# Maximum gap near the Fermi level and distance to the site's neighbours of selected germanium-doped crystals

For 8 germanium-doped crystals I calculated maximum gap near the Fermi level and distance to the site's neighbours with PBEsol. The runs were done in VASP, and the results are in the table.

```
crystal,crystal structure,defect,max. gap near the Fermi level (eV),mean distance to neighbours (Å)
Si3SnO8,C2,"Ge-doped, cell of 24 atoms",3.45,1.7369
GaAlN2,Pmn2_1,"Ge-doped, cell of 32 atoms",2.72,1.9140
AlIn3O6,R3,"Ge-doped, cell of 40 atoms",1.56,1.9918
SiC,wurtzite,"Ge-doped, cell of 36 atoms",1.51,2.1846
AlGaIn2N4,I-4,"Ge-doped, cell of 32 atoms",0.89,1.8943
Al3Sb2P,Imm2,"Ge-doped, cell of 30 atoms",0.80,2.4525
Sc3GaIn2N6,P3m1,"Ge-doped, cell of 36 atoms",0.60,2.0832
Al3GaIn3As7,R3m,"Ge-doped, cell of 42 atoms",0.27,2.4642
```

There is an inverse tendency between distance to the site's neighbours and maximum gap near the Fermi level. Where the distance to the site's neighbours is larger, the maximum gap near the Fermi level is mostly smaller. The tendency breaks for Ge-doped AlIn3O6 and Ge-doped AlGaIn2N4. Although the distance to the site's neighbours of Ge-doped AlIn3O6 (1.9918 Å) is larger than that of Ge-doped AlGaIn2N4 (1.8943 Å), the maximum gap near the Fermi level of Ge-doped AlIn3O6 (1.56 eV) is larger than that of Ge-doped AlGaIn2N4 (0.89 eV). Of all entries, Ge-doped Si3SnO8 has the largest maximum gap near the Fermi level, at 3.45 eV. Ge-doped Al3GaIn3As7 has the smallest, at 0.27 eV.